### Crystals of two elements and their elastic constant C44, longitudinal speed of sound and Poisson's ratio

What we had here were 14 crystals of two elements, and for each of them we calculated the elastic constant C44, longitudinal speed of sound and Poisson's ratio with SevenNet-0, using SevenNet.

```json
[
  {"crystal": "MgB2", "structure": "P6/mmm", "C44 (GPa)": 36.0, "longitudinal speed of sound (km/s)": 9.531, "Poisson's ratio": 0.2858},
  {"crystal": "Al2Ni", "structure": "antifluorite", "C44 (GPa)": 40.2, "longitudinal speed of sound (km/s)": 6.617, "Poisson's ratio": 0.3483},
  {"crystal": "MoO3", "structure": "P4/nmm", "C44 (GPa)": 32.5, "longitudinal speed of sound (km/s)": 6.271, "Poisson's ratio": 0.2314},
  {"crystal": "CoCu3", "structure": "Cu3Au type", "C44 (GPa)": 58.6, "longitudinal speed of sound (km/s)": 4.960, "Poisson's ratio": 0.3693},
  {"crystal": "BeTe", "structure": "zinc blende", "C44 (GPa)": 20.2, "longitudinal speed of sound (km/s)": 3.986, "Poisson's ratio": 0.3696},
  {"crystal": "RhSb3", "structure": "Im-3", "C44 (GPa)": 16.3, "longitudinal speed of sound (km/s)": 3.912, "Poisson's ratio": 0.3900},
  {"crystal": "MnPd3", "structure": "Cu3Au type", "C44 (GPa)": 59.5, "longitudinal speed of sound (km/s)": 3.718, "Poisson's ratio": 0.3228},
  {"crystal": "ThRh2", "structure": "cubic Laves", "C44 (GPa)": 39.3, "longitudinal speed of sound (km/s)": 3.711, "Poisson's ratio": 0.4551},
  {"crystal": "Ag2F", "structure": "CdI2 type", "C44 (GPa)": 22.1, "longitudinal speed of sound (km/s)": 3.692, "Poisson's ratio": 0.4016},
  {"crystal": "GaSb", "structure": "zinc blende", "C44 (GPa)": 18.6, "longitudinal speed of sound (km/s)": 3.444, "Poisson's ratio": 0.3268},
  {"crystal": "CdSe", "structure": "zinc blende", "C44 (GPa)": 17.8, "longitudinal speed of sound (km/s)": 3.424, "Poisson's ratio": 0.3692},
  {"crystal": "PdSb3", "structure": "Im-3", "C44 (GPa)": 9.7, "longitudinal speed of sound (km/s)": 3.330, "Poisson's ratio": 0.4099},
  {"crystal": "Hf3Au4", "structure": "R-3", "C44 (GPa)": 16.9, "longitudinal speed of sound (km/s)": 3.315, "Poisson's ratio": 0.4411},
  {"crystal": "CdFe", "structure": "P6/mmm", "C44 (GPa)": 16.8, "longitudinal speed of sound (km/s)": 3.202, "Poisson's ratio": 0.3077}
]
```

When we lined up elastic constant C44 against longitudinal speed of sound, the crystals with a higher elastic constant C44 mostly had a higher longitudinal speed of sound too, though not in every case. One exception was MnPd3 against MgB2. MnPd3 had the higher elastic constant C44 (59.5 GPa against 36.0 GPa), yet its longitudinal speed of sound was lower, 3.718 km/s against 9.531 km/s. Another case like that was GaSb versus RhSb3. The elastic constant C44 of GaSb came out at 18.6 GPa and that of RhSb3 at 16.3 GPa, so GaSb was ahead there, but the longitudinal speed of sound of GaSb was lower at 3.444 km/s, compared with 3.912 km/s for RhSb3.